Each row gives one of 13 point defects in crystals that contain niobium. The columns hold the distance to the site's neighbours and change in volume per atom, as calculated with PBEsol in GPAW.

| crystal | crystal structure | defect | mean distance to neighbours (Å) | change in volume (%) |
|---|---|---|---|---|
| ZrNb2 | cubic Laves | 12.5% Hf | 3.24 | −0.14 |
| Nb3Al | Pm-3n | 16.7% Zr | 3.04 | 3.16 |
| Nb4AlC3 | P6_3/mmc | 16.7% Ga | 2.99 | −0.12 |
| NbMo2 | CdI2 type | Hf-doped, cell of 27 atoms | 2.92 | 0.65 |
| TaNb2MoAs8 | Cm | 6.25% Al | 2.80 | 0.09 |
| Ta2NbGe6 | C222 | 4.17% Si | 2.75 | −0.35 |
| ScNbSi | Fmmm | 25% Al | 2.74 | 2.09 |
| Nb2AsP | Imm2 | 20% Si | 2.58 | 0.65 |
| NbP | Fdd2 | 5.56% S, +0.75% biaxial strain in the (110) plane | 2.52 | −0.15 |
| NbP2 | C2/m | V-doped, cell of 36 atoms | 2.51 | −1.13 |
| NbS | WC type | 5.56% Ta | 2.49 | 0.00 |
| TaNbC | P3m1 | 16.7% Sc | 2.26 | 1.22 |
| KNb4O5F | P4/mmm | 20% B | 2.11 | 2.62 |

ZrNb2 with 12.5% Hf has the largest distance to the site's neighbours in the table, at 3.24 Å. KNb4O5F with 20% B has the smallest, at 2.11 Å. No clear link between distance to the site's neighbours and change in volume per atom appears here.